We calculate the volume per atom and minimum optical phonon frequency of 12 crystals of space group R3m with PBE, running VASP 6.6.1, and collect the results in this table. The mean atomic mass does not come from the calculations. It follows directly from the formula.

| crystal | volume per atom (Å³) | min. optical phonon at Γ (cm⁻¹) | mean atomic mass (u) |
|---|---|---|---|
| Hg4Te3Se | 35.344 | 16.69 | 158.02 |
| BiSb | 34.418 | 89.85 | 165.37 |
| LiInTe2 | 33.806 | 31.41 | 94.24 |
| AlGa2In2Sb5 | 32.650 | 26.37 | 100.49 |
| MgZnTe2 | 31.990 | 39.75 | 86.22 |
| Al3In2Sb4As | 31.257 | 26.95 | 87.25 |
| LiCuIBr | 27.296 | 31.45 | 69.32 |
| AlInAsP | 24.930 | 69.03 | 61.92 |
| Zn2TeS | 24.735 | 54.24 | 72.60 |
| TaGaC2 | 13.717 | 117.87 | 68.67 |
| ScGaN2 | 13.260 | 125.53 | 35.67 |
| ZnAlGaO4 | 10.699 | 101.31 | 32.30 |

Crystals with a higher minimum optical phonon frequency mostly have a smaller volume per atom. BiSb and Al3In2Sb4As run against this tendency: BiSb has the higher minimum optical phonon frequency (89.85 cm⁻¹ against 26.95 cm⁻¹), yet its volume per atom is larger (34.418 Å³ against 31.257 Å³). The 4 crystals that contain gallium have a mean minimum optical phonon frequency of 92.77 cm⁻¹. The others average 44.92 cm⁻¹. At 125.53 cm⁻¹, the minimum optical phonon frequency of ScGaN2 is the highest in the table. Hg4Te3Se sits at the other end with 16.69 cm⁻¹.